### Results for crystals of three elements: Fermi velocity and density of states near the Fermi level

Listed below are 9 crystals of three elements together with their Fermi velocity and density of states near the Fermi level, as obtained from calculations with RPBE in Elk. Structural relaxation had been performed separately, with PBEsol, before the values reported here were computed. Unlike the other columns, the mean atomic mass is derived from the formula alone and not from the calculations.

| crystal | mean Fermi velocity (×10⁵ m/s) | mean atomic mass (u) | DOS within 0.2 eV of the Fermi level (states/eV per atom) |
|---|---|---|---|
| NiPbC (half-Heusler) | 5.36 | 92.63 | 0.5 |
| NbWMo2 (Heusler) | 6.93 | 117.16 | 0.5 |
| TaNbC2 (P-6m2) | 3.55 | 74.47 | 0.8 |
| TiNbMo2 (Heusler) | 5.12 | 83.17 | 1.1 |
| AlCu2Ag (Heusler) | 12.47 | 65.49 | 0.3 |
| LiGaAg2 (Heusler) | 12.31 | 73.10 | 0.3 |
| TiTaB2 (P4/mmm) | 7.12 | 62.61 | 0.3 |
| NiSiC (half-Heusler) | 4.81 | 32.93 | 0.3 |
| BaAlGa (P-6m2) | 2.89 | 78.01 | 0.7 |

The crystals AlCu2Ag and BaAlGa mark the two ends of the range in Fermi velocity, with 12.47 ×10⁵ m/s and 2.89 ×10⁵ m/s, respectively. The data suggest an inverse link between density of states near the Fermi level and Fermi velocity, in the sense that a lower Fermi velocity is mostly found together with a higher density of states near the Fermi level. The trend does not hold for all pairs. The density of states near the Fermi level of NbWMo2 is higher than that of NiSiC (0.5 states/eV per atom against 0.3 states/eV per atom), but its Fermi velocity is higher (6.93 ×10⁵ m/s against 4.81 ×10⁵ m/s). TiNbMo2 and BaAlGa also depart from the tendency. The density of states near the Fermi level of TiNbMo2 is higher (1.1 states/eV per atom compared with 0.7 states/eV per atom), but its Fermi velocity is higher, at 5.12 ×10⁵ m/s against 2.89 ×10⁵ m/s for BaAlGa. Taken as a group, the 3 crystals that contain carbon have a mean Fermi velocity of 4.57 ×10⁵ m/s, against 7.81 ×10⁵ m/s for the rest of the table.